**Density and minimum direct gap across crystals that contain oxygen**

This table gives calculated density and minimum direct gap for 10 crystals that contain oxygen. The calculations used PBE and were run in VASP 6.6.1. The mean atomic mass is not a calculated result. It follows from the formula.

```
crystal     structure  density (g/cm³)  minimum direct gap (eV)  mean atomic mass (u)
Li3AsO4        Pmn2_1              3.1                     4.29                    20
HfSnO4            I-4              3.4                     3.66                    60
Ta3SbO10         Amm2              5.6                     3.09                    59
SrHfAl2O6       P-3m1              5.6                     2.85                    42
SnSiO4           F222              3.3                     2.51                    35
BaTiO3         C222_1              5.6                     2.17                    47
CsLuTi2O6      P4/mmm              6.7                     1.73                    50
BaNaZrBiO6     P4/nmm              6.2                     1.27                    56
ZnCdGe2O4          Pm              5.2                     0.91                    48
SnO2         P4_2/nmc              7.0                     0.79                    50
```

Where the density is higher, the minimum direct gap is usually smaller. Ta3SbO10 and SnSiO4 are an exception. Ta3SbO10 has a higher density than SnSiO4 (5.6 g/cm³ and 3.3 g/cm³), but a larger minimum direct gap (3.09 eV and 2.51 eV). Likewise, SrHfAl2O6 has a higher density than ZnCdGe2O4, at 5.6 g/cm³ against 5.2 g/cm³, and still a larger minimum direct gap, at 2.85 eV against 0.91 eV.